The table lists the density of states near the Fermi level and mean nearest-neighbour distance of 9 crystals that contain germanium, calculated with PBEsol in Quantum ESPRESSO 7.5.

| crystal | structure | DOS within 0.2 eV of the Fermi level (states/eV per atom) | mean nearest-neighbour distance (Å) |
|---|---|---|---|
| TiNbSiGe | Pmmm | 0.6 | 2.579 |
| Mg2TiGeSe6 | R3 | 0.1 | 2.539 |
| Hf3Ge | Pm-3n | 1.1 | 2.766 |
| HfNiGe2 | Pmn2_1 | 0.4 | 2.465 |
| SiGe2Sn | R3m | 0.1 | 2.458 |
| SrGe2PbO6 | P4/mmm | 0.0 | 2.067 |
| V6SiGe | P-6m2 | 1.2 | 2.547 |
| GeSb | CsCl type | 0.5 | 3.059 |
| SiGePbC | P3m1 | 0.1 | 2.118 |

The mean nearest-neighbour distance ranges from 2.067 Å for SrGe2PbO6 to 3.059 Å for GeSb. Sorted by mean nearest-neighbour distance, the crystals fall roughly into the same order by density of states near the Fermi level. A larger mean nearest-neighbour distance usually comes with a higher density of states near the Fermi level. GeSb and V6SiGe run against this tendency. Although the mean nearest-neighbour distance of GeSb is larger, 3.059 Å as against 2.547 Å, its density of states near the Fermi level (0.5 states/eV per atom) is lower than that of V6SiGe (1.2 states/eV per atom). The mean nearest-neighbour distance hardly differs between TiNbSiGe and V6SiGe, 2.579 Å against 2.547 Å, whereas the density of states near the Fermi level differs clearly, 0.6 states/eV per atom against 1.2 states/eV per atom.